Table of volume per atom and density for crystals of three elements

We look at 16 crystals of three elements in this table. The volume per atom and density were calculated with PBE, using VASP. The mean atomic mass is listed for comparison. It is worked out from the formula alone.

```json
[
  {"crystal": "AlB2P3 (P6_3mc)", "mean atomic mass (u)": 23.6, "volume per atom (Å³)": 14.51, "density (g/cm³)": 2.7},
  {"crystal": "LiGeBr3 (cubic perovskite)", "mean atomic mass (u)": 63.9, "volume per atom (Å³)": 33.52, "density (g/cm³)": 3.2},
  {"crystal": "Mg3Sn2N2 (Cmmm)", "mean atomic mass (u)": 48.3, "volume per atom (Å³)": 24.62, "density (g/cm³)": 3.3},
  {"crystal": "CuMoH6 (P-6m2)", "mean atomic mass (u)": 20.7, "volume per atom (Å³)": 8.43, "density (g/cm³)": 4.1},
  {"crystal": "Be2CdSe (P-6m2)", "mean atomic mass (u)": 52.4, "volume per atom (Å³)": 18.90, "density (g/cm³)": 4.6},
  {"crystal": "TiSiTe3 (cubic perovskite)", "mean atomic mass (u)": 91.8, "volume per atom (Å³)": 30.05, "density (g/cm³)": 5.1},
  {"crystal": "GaIn2P3 (I4/mmm)", "mean atomic mass (u)": 65.4, "volume per atom (Å³)": 20.05, "density (g/cm³)": 5.4},
  {"crystal": "ZrSnTe3 (cubic perovskite)", "mean atomic mass (u)": 118.5, "volume per atom (Å³)": 35.16, "density (g/cm³)": 5.6},
  {"crystal": "LaY3O6 (P3m1)", "mean atomic mass (u)": 50.2, "volume per atom (Å³)": 14.46, "density (g/cm³)": 5.8},
  {"crystal": "Sn2TeO3 (P4mm)", "mean atomic mass (u)": 68.8, "volume per atom (Å³)": 19.18, "density (g/cm³)": 6.0},
  {"crystal": "ZnSb2C (I-42d)", "mean atomic mass (u)": 80.2, "volume per atom (Å³)": 22.04, "density (g/cm³)": 6.0},
  {"crystal": "Cd2TeO (I4/mmm)", "mean atomic mass (u)": 92.1, "volume per atom (Å³)": 20.12, "density (g/cm³)": 7.6},
  {"crystal": "ZnPbF (Pmmn)", "mean atomic mass (u)": 97.2, "volume per atom (Å³)": 20.92, "density (g/cm³)": 7.7},
  {"crystal": "SnBiO2 (Pmmm)", "mean atomic mass (u)": 89.9, "volume per atom (Å³)": 18.83, "density (g/cm³)": 7.9},
  {"crystal": "CsMoPb4 (P6/mmm)", "mean atomic mass (u)": 176.3, "volume per atom (Å³)": 32.08, "density (g/cm³)": 9.1},
  {"crystal": "AuBiO3 (P6_3/mmc)", "mean atomic mass (u)": 90.8, "volume per atom (Å³)": 14.71, "density (g/cm³)": 10.2}
]
```

In most cases a higher mean atomic mass goes with a higher density. Take ZrSnTe3 and SnBiO2. The mean atomic mass of ZrSnTe3 is higher, 118.5 u against 89.9 u. But its density is lower, 5.6 g/cm³ against 7.9 g/cm³. Look at the volume per atom: 35.16 Å³ for ZrSnTe3 and 18.83 Å³ for SnBiO2. The atoms of ZrSnTe3 are heavier, but they are spread over more room. Since density is mean atomic mass divided by volume per atom, ZrSnTe3 comes out less dense. The same happens with TiSiTe3 and Sn2TeO3. TiSiTe3 has a higher mean atomic mass than Sn2TeO3 (91.8 u vs. 68.8 u). But the density of TiSiTe3 is lower: 5.1 g/cm³ vs. 6.0 g/cm³. The crystal TiSiTe3 has heavier atoms than Sn2TeO3, yet a lower density. The reason is space. Each atom in TiSiTe3 has a volume of 30.05 Å³, while in Sn2TeO3 it is 19.18 Å³.